Table of lead vacancies with their maximum shift of a host atom, outward shift of the neighbours and defect formation energy

Below you'll find maximum shift of a host atom, outward shift of the neighbours and defect formation energy for 9 lead vacancies. These are calculated values (MACE-MPA-0, run in MACE).

```
crystal,crystal structure,defect,max. shift of a host atom (Å),mean outward shift of neighbours (Å),defect formation energy (eV)
GePb,zinc blende,"Pb vacancy, cell of 31 atoms",2.90,-0.894,0.0
Pb5Sb,R32,"Pb vacancy (next to 10 Pb and 2 Sb), cell of 23 atoms",0.35,-0.051,0.3
ScTaPb2O6,Amm2,"Pb vacancy, cell of 29 atoms",0.29,0.227,2.8
PbCl2,fluorite,"Pb vacancy, cell of 23 atoms",0.29,0.289,1.1
ZrTi2Pb3O9,P4mm,"Pb vacancy (site 3 of 3), cell of 29 atoms",0.20,0.161,4.1
SnPb4Se3S2,R-3m,"Pb vacancy (site 2 of 2), cell of 29 atoms",0.19,0.125,1.2
MgPb3S4,R-3m,"Pb vacancy (site 1 of 2), cell of 31 atoms",0.12,0.083,1.5
NbPbO3,cubic perovskite,"Pb vacancy, cell of 39 atoms",0.06,0.060,-1.6
PbTe,rock salt,"Pb vacancy, cell of 31 atoms",0.04,0.018,0.8
```

The Pb vacancy in ZrTi2Pb3O9 has the highest defect formation energy in the table (4.1 eV), and the Pb vacancy in NbPbO3 has the lowest defect formation energy (-1.6 eV). Going up in defect formation energy, the outward shift of the neighbours mostly goes up as well: a higher defect formation energy tends to come with a larger outward shift of the neighbours. It doesn't hold for the Pb vacancy in Pb5Sb and the Pb vacancy in NbPbO3. With 0.3 eV against -1.6 eV, the Pb vacancy in Pb5Sb has the higher defect formation energy of the two, yet its outward shift of the neighbours (-0.051 Å) is smaller than that of the Pb vacancy in NbPbO3 (0.060 Å). Note on the defects: they are neutral, and the reference for added or removed atoms is the pure elements.